Using VASP 6.6.1 at the PBE+U level, I obtained the band gap on the k-point mesh and maximum atomic spin moment for 10 crystals of space group Fdd2, as tabulated below. Zero stands for any gap under 0.1 eV. Note on the mass column: these values follow from the formulas and were not computed.

| crystal | gap on the k-point mesh (eV) | max. spin moment of an atom (μB) | mean atomic mass (u) |
|---|---|---|---|
| Gd2Pt2Ge | 0.0 | 6.99 | 155.5 |
| Gd2Al2Ga | 0.0 | 7.05 | 87.6 |
| Mn2Os2O9 | 0.2 | 4.48 | 48.8 |
| Ni3SnTeO8 | 0.8 | 1.78 | 42.3 |
| Na2CoGe2O6 | 2.0 | 2.68 | 31.5 |
| Na2NiGe2O6 | 2.7 | 1.79 | 31.4 |
| Ti2Co2O7 | 1.2 | 3.05 | 29.6 |
| V2Fe2O7 | 1.8 | 3.72 | 29.6 |
| NaCr3F10 | 3.0 | 2.89 | 26.4 |
| Fe2S2O9 | 0.9 | 3.54 | 24.6 |

The mean band gap on the k-point mesh is 2.6 eV for the 3 crystals that contain sodium and 0.7 eV for those that do not. Crystals with a larger band gap on the k-point mesh tend to have a lower mean atomic mass. Compare Na2NiGe2O6 and Fe2S2O9. The band gap on the k-point mesh of Na2NiGe2O6 is larger (2.7 eV against 0.9 eV), but its mean atomic mass is higher (31.4 u against 24.6 u), contrary to the tendency. Na2CoGe2O6 and Ti2Co2O7 form a further counterexample. Here Na2CoGe2O6 has the larger band gap on the k-point mesh, 2.0 eV compared with 1.2 eV for Ti2Co2O7, whereas its mean atomic mass, 31.5 u, is higher than the 29.6 u found for Ti2Co2O7.